This table holds calculated volume per atom and density for 13 elemental crystals. The calculations were done in the unnamed plane-wave code at the revPBE+D4 level.

```
crystal  structure  volume per atom (Å³)  density (g/cm³)
Be             fcc                   7.7              1.9
Cu             fcc                  11.2              9.4
Nb             fcc                  18.5              8.4
Si          P6/mmm                  14.2              3.3
Ti             hcp                  17.3              4.6
Zr             hcp                  23.3              6.5
Pb             fcc                  30.6             11.3
Au             fcc                  17.2             19.0
Gd             hcp                  33.1              7.9
Co           P-3m1                  10.6              9.3
Os             hcp                  14.0             22.6
Ge            Cmcm                  18.3              6.6
Sb            R-3m                  29.2              6.9
```

The density ranges from 1.9 g/cm³ for Be to 22.6 g/cm³ for Os. Sorting the crystals by density does not bring the volume per atom into any recognisable order. Recall that the density follows from two quantities, the mean atomic mass and the volume per atom, as their quotient. Taking the mass in u and the volume in Å³, one multiplies by 1.6605 to arrive at g/cm³.